For 17 crystals of space group I4_1/a, we collect here the maximum zone-centre phonon frequency without LO shift, volume per atom and minimum optical phonon frequency as obtained from PET-OMAD-S calculations carried out in UPET 0.3.1. Unlike the other columns, the mean atomic mass is fixed by the formula and needs no calculation.

| crystal | max. phonon at Γ, no LO shift (cm⁻¹) | volume per atom (Å³) | mean atomic mass (u) | min. optical phonon at Γ (cm⁻¹) |
|---|---|---|---|---|
| WPbSe4 | 298.96 | 27.881 | 117.82 | 26.1 |
| WPbO4 | 887.36 | 14.847 | 75.84 | 49.0 |
| NiAu2O4 | 609.62 | 11.589 | 73.80 | 104.9 |
| BiSbO4 | 670.32 | 13.502 | 65.79 | 58.4 |
| MoPbO4 | 848.41 | 14.729 | 61.19 | 63.0 |
| BiAsO4 | 759.09 | 12.748 | 57.98 | 80.2 |
| SrWO4 | 905.49 | 14.421 | 55.91 | 64.9 |
| YTaO4 | 791.61 | 12.100 | 55.64 | 72.0 |
| ZrHfO4 | 690.86 | 10.978 | 55.62 | 89.6 |
| BaMoO4 | 876.85 | 16.453 | 49.55 | 74.2 |
| CaWO4 | 897.21 | 12.805 | 47.99 | 72.2 |
| LaAsO4 | 787.92 | 13.593 | 46.30 | 35.3 |
| SrMoO4 | 871.57 | 14.357 | 41.26 | 90.1 |
| RbTcO4 | 922.89 | 18.580 | 41.08 | 46.8 |
| ZrGeO4 | 760.35 | 10.388 | 37.98 | 158.4 |
| NaIO4 | 790.47 | 14.447 | 35.65 | 78.2 |
| KTcO4 | 922.74 | 16.850 | 33.35 | 61.2 |

In most cases, a crystal with a higher minimum optical phonon frequency than another has a smaller volume per atom. Not every pair follows this pattern. Although BaMoO4 has a higher minimum optical phonon frequency than BiSbO4, 74.2 cm⁻¹ versus 58.4 cm⁻¹, its volume per atom of 16.453 Å³ is larger than that of BiSbO4, which is 13.502 Å³. A second exception concerns SrMoO4 and YTaO4. Although SrMoO4 has the higher minimum optical phonon frequency (90.1 cm⁻¹ against 72.0 cm⁻¹), its volume per atom is larger than that of YTaO4 (14.357 Å³ against 12.100 Å³). Averaged over the 3 crystals that contain lead, the volume per atom is 19.152 Å³, while the remaining crystals average 13.772 Å³.